Using GPAW 26.7.0 at the rSCAN level, we computed the band gaps of 11 crystals of space group I-4m2. The table collects these results. We did not relax the structures again, since they had already been relaxed with PBEsol. The mean atomic mass in the table is not a result of the calculations. It follows from the formula alone.

| crystal | band gap (eV) | mean atomic mass (u) |
|---|---|---|
| ZnHg2SeS2 | 0.3 | 102 |
| HfSi2SnO8 | 3.6 | 40 |
| NaLiLu2O4 | 4.7 | 55 |
| HfTiO4 | 2.7 | 48 |
| Ga2InAs3 | 0.5 | 80 |
| LaTaO4 | 2.8 | 64 |
| Al2InSb2As | 0.8 | 81 |
| ZrTiO4 | 2.6 | 34 |
| ZrTiSe4 | 0.0 | 76 |
| Y2AsPO8 | 5.0 | 34 |
| Lu2H2C | 0.6 | 73 |

Crystals with a larger band gap mostly have a lower mean atomic mass, although this is a tendency rather than a strict rule. Compare NaLiLu2O4 with ZrTiO4. Although NaLiLu2O4 has the larger band gap of the two (4.7 eV against 2.6 eV), its mean atomic mass of 55 u is higher than the 34 u of ZrTiO4.